This table holds 16 crystals that contain aluminium. The density, Young's modulus and volume per atom shown for each were calculated with PBE+D3(BJ) in CP2K 2026.2.

```
crystal,structure,density (g/cm³),Young's modulus (GPa),volume per atom (Å³)
AlN,wurtzite,3.3,306.6,10.38
AlN,zinc blende,3.3,305.9,10.39
Al2GaN3,I-4m2,4.2,287.1,10.82
GaAlN2,P-4m2,4.7,279.2,11.00
InAlN2,P-4m2,5.4,202.6,12.94
AlBAs2,P-4m2,4.3,155.5,18.07
AlP,wurtzite,2.4,119.8,20.20
MgAl2As2,R-3m,3.6,95.0,21.29
Al4As3P,P-4m2,3.4,109.0,22.16
AlAs,wurtzite,3.7,100.8,22.76
AlIn2P3,I-4m2,4.1,91.9,23.76
Al3Ga3Sb3As2P,P31m,4.6,90.2,25.39
AlGaSbAs,Pm,4.7,88.2,25.99
AlIn2As3,I-4m2,5.0,76.7,26.69
BaAlGe,P-6m2,4.6,85.9,28.23
InAlSb2,I-42d,5.0,63.8,32.04
```

The highest Young's modulus in the table belongs to AlN (wurtzite) (306.6 GPa), the lowest to InAlSb2 (63.8 GPa). Crystals with a higher Young's modulus mostly have a smaller volume per atom.

There are exceptions, such as Al4As3P and MgAl2As2: Al4As3P has the higher Young's modulus (109.0 GPa against 95.0 GPa), yet its volume per atom is larger (22.16 Å³ against 21.29 Å³). Take the series AlN (wurtzite) 306.6 GPa, AlP 119.8 GPa, AlAs 100.8 GPa. One element goes down its group step by step, and each step lowers the Young's modulus.